**Crystals of space group P1 compared by band gaps**

We calculated the band gaps of 8 crystals of space group P1. The method was PBE, and the runs were done in the unnamed plane-wave code. Keep in mind that the mean atomic mass is not computed. It is fixed by the formula.

\begin{tabular}{lrr}
\hline
crystal & band gap (eV) & mean atomic mass (u) \\
\hline
TiAl3 & 0.0 & 32 \\
Ca9Mg2Si5 & 0.0 & 34 \\
KCl & 5.0 & 37 \\
HBr & 1.6 & 40 \\
PbHNO4 & 2.9 & 41 \\
NbAs & 0.1 & 84 \\
In8Ag5Pb2Sb & 0.0 & 125 \\
Ag5Au2Pt3 & 0.0 & 152 \\
\hline
\end{tabular}

Does the band gap follow the mean atomic mass? In this table, not in any clear way.